Results for crystals of three elements: maximum atomic spin moment and maximum atomic orbital moment

This table lists the maximum atomic spin moment and maximum atomic orbital moment of 9 crystals of three elements, as calculated with optB86b-vdW+SOC in VASP 6.6.1. Relaxation of the structures had been done with r2SCAN in advance. No calculation is involved in the mean atomic mass, which is taken from the formula.

| crystal | structure | max. spin moment of an atom (μB) | max. orbital moment of an atom (μB) | mean atomic mass (u) |
|---|---|---|---|---|
| Al2CoPd6 | Cm | 1.80 | 0.198 | 83.49 |
| Mn2AlCo | F-43m | 2.97 | 0.064 | 48.95 |
| VSnO4 | Cmmm | 0.99 | 0.031 | 38.94 |
| MnPt2Sn | Heusler | 3.76 | 0.020 | 140.95 |
| Ti3VS8 | Immm | 0.83 | 0.019 | 37.59 |
| MnAg2Sn | Heusler | 3.88 | 0.016 | 97.35 |
| MnAu2Sn | Heusler | 3.90 | 0.014 | 141.90 |
| MnPd2Sn | Heusler | 3.85 | 0.014 | 96.62 |
| TiAl10W | P312 | 0.32 | 0.009 | 41.79 |

The largest maximum atomic orbital moment in the table belongs to Al2CoPd6 (0.198 μB), the smallest to TiAl10W (0.009 μB). Mean atomic mass shows no clear dependence on maximum atomic orbital moment here. The 3 crystals that contain aluminium have a mean maximum atomic orbital moment of 0.090 μB, the others one of 0.019 μB.